For 11 crystals of two elements, we calculated the maximum atomic spin moments with AM05, using VASP. The results are collected in the table below. The mean atomic mass is not produced by the calculations but is fixed by the formula.

| crystal | structure | max. spin moment of an atom (μB) | mean atomic mass (u) |
|---|---|---|---|
| MnS2 | Pnnm | 1.086 | 40 |
| TiSi2 | fluorite | 0.121 | 35 |
| TiCo3 | Cu3Au type | 0.871 | 56 |
| CrSi | P2_13 | 0.000 | 40 |
| LaCo5 | P6/mmm | 1.430 | 72 |
| Ti3Mo | Fm-3m | 0.002 | 60 |
| V3Zn | Cu3Au type | 0.106 | 55 |
| MoTe2 | Pa-3 | 1.657 | 117 |
| FeNi3 | Fm-3m | 2.771 | 58 |
| CoPd | P4/mmm | 1.869 | 83 |
| MnB2 | P6/mmm | 2.124 | 26 |

Looking at the maximum atomic spin moment, the largest value belongs to FeNi3 (2.771 μB) and the smallest to CrSi (0.000 μB). Knowing the maximum atomic spin moment of a crystal in this set says little about its mean atomic mass. The mean maximum atomic spin moment is 0.331 μB among the 3 entries that contain titanium and 1.380 μB among those that do not.